# Band gap, effective electron mass and effective hole mass of crystals that contain chlorine

For 6 crystals that contain chlorine, the band gap, effective electron mass and effective hole mass were calculated with PBE. The calculations were run in PySCF 2.15.1, and the results are collected in the table below. The structures were not relaxed at the level used here. They were relaxed beforehand with PBEsol. The mean atomic mass is determined by the formula and does not depend on the calculations.

| crystal | mean atomic mass (u) | band gap (eV) | electron mass (mₑ) | hole mass (mₑ) |
|---|---|---|---|---|
| CsPbBrCl2 (P4/mmm) | 98 | 1.4 | 0.2 | 0.1 |
| Cs2Pb2BrCl5 (Cmmm) | 94 | 1.8 | 0.3 | 0.2 |
| Cs2SnPbCl6 (P4/mmm) | 80 | 1.1 | 0.2 | 0.1 |
| CsGeBrCl2 (P4/mmm) | 71 | 0.4 | 0.1 | 0.1 |
| CsRbPtCl6 (F-43m) | 70 | 1.9 | 0.8 | 2.9 |
| CaCl2 (Pnnm) | 37 | 5.4 | 0.9 | 3.3 |

Where the band gap is larger, the effective electron mass is mostly larger too. A mean effective electron mass of 0.2 mₑ is found for the 3 crystals that contain bromine. The rest of the table gives a mean of 0.6 mₑ. The effective electron mass ranges from 0.1 mₑ for CsGeBrCl2 to 0.9 mₑ for CaCl2.